Below you'll find work function and density of states near the Fermi level for 8 films that contain molybdenum. These are calculated values (RPBE, run in SIESTA). For the geometries, I used structures that had already been relaxed with PBEsol, a different method.

| crystal | crystal structure | film | work function (eV) | DOS within 0.2 eV of the Fermi level (states/eV per atom) |
|---|---|---|---|---|
| ReMoTe2S2(110) | Imm2 | 15.0 Å | 4.4 | 0.30 |
| WMoSi4(100) | C2/m | 7.8 Å | 4.3 | 0.51 |
| Mo2N(11-20) | R-3m | 4.3 Å | 3.5 | 0.80 |
| W2MoSi6(100) | C2/m | 3.9 Å | 4.5 | 0.85 |
| W3Mo2(010) | Fmmm | 6.7 Å | 4.4 | 0.94 |
| NbMo2(100) | Fmmm | 7.9 Å | 3.2 | 1.03 |
| Ti2Mo3(100) | C2/m | 19.0 Å | 2.7 | 1.06 |
| Ta6Mo(001) | C2/m | 14.5 Å | 3.2 | 1.06 |

There is a general tendency for the work function to be smaller where the density of states near the Fermi level is higher, with some exceptions. W2MoSi6(100) and WMoSi4(100) go against it. The density of states near the Fermi level of W2MoSi6(100) is higher than that of WMoSi4(100) (0.85 states/eV per atom and 0.51 states/eV per atom), but the work function of W2MoSi6(100) is larger: 4.5 eV compared with 4.3 eV.